# Computed maximum atomic spin moment and change in volume per atom of cobalt-doped crystals

For 14 cobalt-doped crystals, I calculated the maximum atomic spin moment and change in volume per atom with PBEsol, using the unnamed code. The values are collected below.

```
crystal    crystal structure                      defect  max. spin moment of an atom (μB)  change in volume (%)
MnPtSn          half-Heusler  Co-doped, cell of 24 atoms                             3.629                 −0.70
MnRu2Sb              Heusler  Co-doped, cell of 32 atoms                             3.483                 −0.42
LiAlO2              P4_12_12  Co-doped, cell of 32 atoms                             2.645                  0.97
MgO                rock salt  Co-doped, cell of 54 atoms                             2.509                 −0.07
MnFe2Si              Heusler  Co-doped, cell of 32 atoms                             2.477                  0.11
Al2Fe6C               P4/mmm  Co-doped, cell of 36 atoms                             2.213                 −0.14
NbCuPd6               P4/mmm  Co-doped, cell of 32 atoms                             2.190                 −0.04
TaAl5Rh4              P4/mmm  Co-doped, cell of 40 atoms                             1.758                 −0.30
V2O3                    R-3c  Co-doped, cell of 40 atoms                             1.632                 −0.28
AlCu3Pt4              I4/mmm  Co-doped, cell of 32 atoms                             1.498                 −0.82
Cu3PSe4               Pmn2_1  Co-doped, cell of 32 atoms                             1.484                 −0.08
Cu2ZnSnS4                I-4  Co-doped, cell of 40 atoms                             1.122                 −2.60
Al2Ni3                P4/mmm  Co-doped, cell of 40 atoms                             1.025                  0.00
Ti3Ni13                P-6m2  Co-doped, cell of 48 atoms                             0.633                 −0.02
```

The change in volume per atom ranges from −2.60 % for Co-doped Cu2ZnSnS4 to 0.97 % for Co-doped LiAlO2. In this set of crystals, the maximum atomic spin moment and the change in volume per atom do not appear to be related in any clear way.